## Effective hole mass and band gap of crystals of four elements

Calculated effective hole mass and band gap for 11 crystals of four elements (LDA, GPAW). Before these runs the structures were relaxed with a different method, PBEsol.

```
crystal       structure  hole mass (mₑ)  band gap (eV)
AuBiTe2O8            P2           2.677           0.85
HfSiSn2O8          Immm           1.610           2.03
ZrSi2GeO8          P2/m           1.563           1.38
ZrHf2SnO8         I-42m           1.446           3.60
SiGeSn2O8          Imm2           1.365           1.61
YAlGa2N4          P-42m           1.220           1.55
Nb2Sn2Pb4O13       Imm2           1.133           1.39
LaLu2YO6         Pmn2_1           1.101           4.37
Ti4PdPt3Sn4       P-43m           0.782           0.75
Na3LiGa4S8          P-4           0.603           2.47
Cs2AgBiBr6        Fm-3m           0.341           1.01
```

Of all entries, AuBiTe2O8 shows the largest effective hole mass (2.677 mₑ) and Cs2AgBiBr6 the smallest (0.341 mₑ). Sorting by band gap does not put the effective hole mass in any recognisable order. These calculations do not show whether all of these crystals can be made. Some exist only on paper.